## Net spin moments per atom for crystals of space group P-3m1 that contain nitrogen

This table collects 9 crystals of space group P-3m1 that contain nitrogen together with their net spin moments per atom. The values come from calculations with LDA, run in SIESTA. The crystal structures themselves come from an earlier relaxation with PBEsol, a separate method. Unlike the other columns, the mean atomic mass is not calculated from the crystal structure but from the formula alone.

| crystal | net moment per atom (μB) | mean atomic mass (u) |
|---|---|---|
| Na2MnN2 | 0.48 | 25.79 |
| Ti2MnFe9N3 | 0.43 | 46.35 |
| Ti2CrN3 | 0.32 | 31.63 |
| NbCrSi4N6 | 0.27 | 28.44 |
| Ti4NbCrN6 | 0.16 | 35.03 |
| Zr4NbCrN6 | 0.15 | 49.49 |
| Hf4NbCrN6 | 0.15 | 78.58 |
| NbCrRu4N6 | 0.10 | 52.77 |
| CrMo3N4 | 0.00 | 49.48 |

The net spin moment per atom runs from 0.00 μB for CrMo3N4 up to 0.48 μB for Na2MnN2. As a general tendency, the mean atomic mass is lower where the net spin moment per atom is larger. The trend is not followed by Hf4NbCrN6 and CrMo3N4. The net spin moment per atom of Hf4NbCrN6 is larger (0.15 μB, against 0.00 μB for CrMo3N4), while the mean atomic mass of Hf4NbCrN6, at 78.58 u, is higher than the 49.48 u of CrMo3N4. Ti2MnFe9N3 and NbCrSi4N6 are another exception: Ti2MnFe9N3 has the larger net spin moment per atom (0.43 μB against 0.27 μB), yet its mean atomic mass is higher than that of NbCrSi4N6 (46.35 u against 28.44 u). On average, the net spin moment per atom is 0.17 μB for the 5 crystals that contain niobium and 0.31 μB for the remaining ones.